The table below collects the maximum zone-centre phonon frequency without LO shift, formation energy, density of states near the Fermi level and density of 9 crystals that contain cobalt, all of which were calculated at the r2SCAN level with the unnamed plane-wave code.

| crystal | structure | max. phonon at Γ, no LO shift (cm⁻¹) | formation energy (eV/atom) | DOS within 0.2 eV of the Fermi level (states/eV per atom) | density (g/cm³) |
|---|---|---|---|---|---|
| Al3CoNiRu | P4mm | 407 | -0.656 | 0.4 | 6.82 |
| Al4GaCo5 | P4/mmm | 427 | -0.472 | 0.4 | 6.94 |
| Mn4Co3Pt | P4/mmm | 313 | -0.287 | 0.7 | 9.92 |
| Al2CoAg | Heusler | 292 | -0.100 | 0.6 | 6.74 |
| In2Co | P4/mmm | 230 | 0.045 | 0.6 | 8.33 |
| Co3As | Pm-3n | 301 | 0.128 | 0.9 | 8.96 |
| Co2Sn3Pb | Fmm2 | 206 | 0.200 | 0.5 | 10.10 |
| CoCuAgSn | Pmmm | 210 | 0.278 | 0.6 | 9.82 |
| InCo4Sn2Sb | I4/mmm | 234 | 0.547 | 0.7 | 8.66 |

In most of these crystals a higher formation energy is matched by a lower maximum zone-centre phonon frequency without LO shift, although this holds as a tendency rather than a rule. A counterexample is provided by InCo4Sn2Sb, whose formation energy is higher than that of Co2Sn3Pb (0.547 eV/atom against 0.200 eV/atom) while its maximum zone-centre phonon frequency without LO shift is higher (234 cm⁻¹ against 206 cm⁻¹). Al3CoNiRu has the lowest formation energy in the table, -0.656 eV/atom, whereas that of InCo4Sn2Sb, 0.547 eV/atom, is the highest.